For 17 films with (110) faces, the table gives the electron affinity, ionisation energy and minimum direct gap as calculated in CP2K 2026.2 at the PBE+D3(BJ) level. The geometries used here come from earlier relaxations with PBEsol.

| crystal | crystal structure | film | electron affinity (eV) | ionisation energy (eV) | minimum direct gap (eV) |
|---|---|---|---|---|---|
| NaF(110) | rock salt | 9.8 Å | 1.293 | 6.22 | 4.929 |
| GaCuSe2(110) | I-42d | 5.9 Å | 4.562 | 5.22 | 0.972 |
| MgO(110) | rock salt | 4.5 Å | 3.295 | 4.52 | 1.249 |
| MgSiN2(110) | I-42d | 8.1 Å | 2.877 | 5.39 | 2.656 |
| Mg3ZnO4(110) | P4/mmm | 4.2 Å | 2.587 | 4.91 | 2.788 |
| Mg2As2O7(110) | C2/m | 15.3 Å | 4.489 | 7.61 | 3.154 |
| Ca2ZnN2(110) | I4/mmm | 10.0 Å | 2.565 | 3.55 | 1.139 |
| LiZnN(110) | half-Heusler | 8.6 Å | 3.185 | 3.84 | 0.652 |
| BP(110) | zinc blende | 9.6 Å | 5.101 | 5.64 | 1.542 |
| InN(110) | zinc blende | 5.3 Å | 4.502 | 5.15 | 0.768 |
| AgGaS2(110) | I-42d | 4.0 Å | 3.747 | 6.31 | 2.767 |
| ZnSe2(110) | Pa-3 | 8.8 Å | 4.277 | 5.17 | 0.951 |
| BAs(110) | zinc blende | 6.7 Å | 4.716 | 5.20 | 1.644 |
| In2Si2O7(110) | C2/m | 10.4 Å | 5.152 | 7.40 | 2.427 |
| GaInP2(110) | Pmn2_1 | 10.7 Å | 3.455 | 4.66 | 1.337 |
| BaSrBiCl(110) | P4/mmm | 13.2 Å | 2.822 | 3.25 | 0.432 |
| GaP(110) | zinc blende | 13.5 Å | 4.367 | 5.30 | 1.734 |

There is a tendency for the ionisation energy to be higher when the minimum direct gap is larger. Mg3ZnO4(110) and BP(110) go against this tendency. Mg3ZnO4(110) has the larger minimum direct gap (2.788 eV against 1.542 eV), yet its ionisation energy is lower: 4.91 eV against 5.64 eV.

The same happens with MgO(110) and InN(110): MgO(110) has the larger minimum direct gap, 1.249 eV versus 0.768 eV, while its ionisation energy, 4.52 eV, is lower than that of InN(110), 5.15 eV. Of all entries, NaF(110) has the largest minimum direct gap (4.929 eV) and BaSrBiCl(110) the smallest minimum direct gap (0.432 eV).